**Survey of crystals that contain silicon: minimum optical phonon frequency and elastic constant C33**

Calculations with PET-MAD-S 1.6 in UPET give the minimum optical phonon frequency and elastic constant C33 of the 12 crystals that contain silicon listed below.

| crystal | min. optical phonon at Γ (cm⁻¹) | C33 (GPa) |
|---|---|---|
| SiSnPb2As4 (I-4) | 22.6 | 28 |
| BaHfSiCl (R3m) | 60.9 | 72 |
| SiSn2Pb (P3m1) | 31.4 | 82 |
| Si3GeSn2 (I-4m2) | 71.9 | 98 |
| CdSiAs2 (R3m) | 53.7 | 115 |
| Zr4WSi5 (R-3m) | 79.8 | 152 |
| Si5Sn (P3m1) | 69.0 | 160 |
| Si2Sn3C3 (P3m1) | 61.8 | 256 |
| Ti2WSiC2 (P6_3mc) | 65.6 | 310 |
| Zr2TaSiC4 (P3m1) | 70.4 | 321 |
| Hf2SiN4 (I-42d) | 100.4 | 345 |
| NbSi3C4 (R3m) | 115.4 | 469 |

The minimum optical phonon frequency and the elastic constant C33 tend to rise together: a higher minimum optical phonon frequency usually comes with a higher elastic constant C33. Si3GeSn2 and Si2Sn3C3 go against the tendency. With 71.9 cm⁻¹ against 61.8 cm⁻¹, the minimum optical phonon frequency of Si3GeSn2 is higher, while its elastic constant C33, 98 GPa, is lower than that of Si2Sn3C3, 256 GPa. The minimum optical phonon frequency hardly separates BaHfSiCl from Si2Sn3C3 (60.9 cm⁻¹ against 61.8 cm⁻¹). Their elastic constants C33, 72 GPa and 256 GPa, differ clearly.